Calculated band gaps for crystals that contain oxygen

I ran r2SCAN calculations in VASP on 15 crystals that contain oxygen to get their band gaps. The table gives the results. The geometries come from an earlier relaxation with PBEsol. The column with mean atomic mass is taken from the formula, not from any calculation.

| crystal | band gap (eV) | mean atomic mass (u) |
|---|---|---|
| CaMoSO2 (P4/mmm) | 0.000 | 40 |
| HfSiO4 (P4/nbm) | 4.594 | 45 |
| HfZn2SiO6 (R3) | 4.256 | 43 |
| LaScPbO4 (I4mm) | 2.430 | 65 |
| Ti2SnPb3O9 (Cmmm) | 2.722 | 65 |
| LaAl2BiO6 (P4/mmm) | 3.489 | 50 |
| Ba2TiTaO6 (Fm-3m) | 0.000 | 60 |
| LaSc2FeO6 (I-42m) | 0.885 | 38 |
| LiAg3O2 (Ibam) | 1.111 | 60 |
| HfSiO4 (I4_1md) | 3.948 | 45 |
| TiBiO3 (R-3c) | 0.000 | 61 |
| TeO2 (rutile) | 0.000 | 53 |
| VO (rock salt) | 0.000 | 33 |
| CdCu2SnO4 (P-3m1) | 0.000 | 53 |
| TiNbPb2O6 (Pmm2) | 0.000 | 65 |

I see no clear relation between the mean atomic mass and the band gap in this table. For the 3 entries that contain hafnium, the mean band gap comes to 4.266 eV, compared with 0.886 eV for all others.